For 15 crystals that contain tellurium I calculated the volume per atom, density and formation energy with SevenNet-l3i5, using SevenNet. The results are in the table. The mean atomic mass did not need a calculation and simply followed from the chemical formula.

| crystal | structure | mean atomic mass (u) | volume per atom (Å³) | density (g/cm³) | formation energy (eV/atom) |
|---|---|---|---|---|---|
| Mg6TeS5 | P3m1 | 36.1 | 24.77 | 2.42 | -1.300 |
| SiTeS | I2_12_12_1 | 62.6 | 29.45 | 3.53 | -0.317 |
| Si2Te3S | C2 | 78.5 | 32.76 | 3.98 | -0.182 |
| Zn6Be2TeSeS6 | Pm | 50.6 | 20.39 | 4.12 | -0.722 |
| Zn4TeSe2S | P-42m | 72.4 | 24.17 | 4.97 | -0.654 |
| Cd3PbTe2Se2 | Pm | 119.7 | 35.64 | 5.58 | -0.480 |
| Zn5PbTe6 | P3m1 | 108.3 | 31.90 | 5.64 | -0.436 |
| TeSeO6 | R-3 | 37.8 | 11.02 | 5.70 | -0.459 |
| Y4PTe3 | Pm-3m | 96.2 | 27.83 | 5.74 | -1.360 |
| ZnCd2HgTe4 | P3m1 | 125.1 | 34.87 | 5.96 | -0.380 |
| ZnHg2Te2Se | I-4m2 | 133.5 | 32.29 | 6.86 | -0.281 |
| SnPbTeSe | R3m | 133.1 | 31.34 | 7.05 | -0.425 |
| PdTeSe | P3m1 | 104.3 | 22.84 | 7.59 | -0.315 |
| AgBiTeO | P4/nmm | 115.1 | 21.79 | 8.77 | -0.593 |
| PdPtTe2 | P-6m2 | 139.2 | 22.40 | 10.32 | -0.314 |

The density ranged from 2.42 g/cm³ for Mg6TeS5 up to 10.32 g/cm³ for PdPtTe2. There was a general tendency for a higher mean atomic mass to go with a higher density. One exception was Si2Te3S: its mean atomic mass was higher than that of TeSeO6 (78.5 u against 37.8 u), yet its density was lower (3.98 g/cm³ against 5.70 g/cm³). Even with heavier atoms, Si2Te3S ended up less dense than TeSeO6, because its volume per atom of 32.76 Å³ was larger than the 11.02 Å³ of TeSeO6. Density follows directly from mean atomic mass divided by volume per atom. I split the table into the 5 crystals that contain sulfur and the remainder. The mean density was 3.80 g/cm³ for the first group and 6.92 g/cm³ for the second.